Crystals with the half-Heusler structure: maximum atomic spin moment, degree of spin polarisation near the Fermi level and Fermi velocity

Here we collect 10 crystals with the half-Heusler structure. For each one the table gives the maximum atomic spin moment, degree of spin polarisation near the Fermi level and Fermi velocity, calculated with WC using FLEUR. Structure relaxation was done beforehand, using PBEsol.

\begin{tabular}{lrrr}
\hline
crystal & max. spin moment of an atom (μB) & degree of spin polarisation (\%) & mean Fermi velocity (×10⁵ m/s) \\
\hline
ErHgSn & 2.3 & 96.5 & 0.3 \\
HoPtBi & 3.7 & 96.0 & 0.3 \\
HoAuSn & 3.6 & 95.7 & 0.3 \\
ErCuSn & 2.6 & 94.8 & 0.4 \\
MnNiSb & 3.6 & 94.5 & 8.1 \\
ErAgSn & 2.5 & 94.3 & 0.4 \\
ErAuSn & 2.5 & 94.3 & 0.4 \\
VNiSi & 0.7 & 78.4 & 1.4 \\
CoNiSi & 1.0 & 60.1 & 2.1 \\
CoMoSi & 0.2 & 18.5 & 1.8 \\
\hline
\end{tabular}

The maximum atomic spin moment ranges from 0.2 μB for CoMoSi up to 3.7 μB for HoPtBi. On the whole, a higher degree of spin polarisation near the Fermi level goes with a larger maximum atomic spin moment in this table. Expect some exceptions. The tendency does not hold for ErHgSn and MnNiSb. The degree of spin polarisation near the Fermi level of ErHgSn is 96.5 % and that of MnNiSb is 94.5 %, but the maximum atomic spin moment of ErHgSn (2.3 μB) is smaller than that of MnNiSb (3.6 μB). The 3 crystals that contain silicon have a mean maximum atomic spin moment of 0.6 μB. For the others the mean is 3.0 μB. Compare ErHgSn and HoPtBi. Their degree of spin polarisation near the Fermi level is close (96.5 % versus 96.0 %), while their maximum atomic spin moment is not (2.3 μB versus 3.7 μB).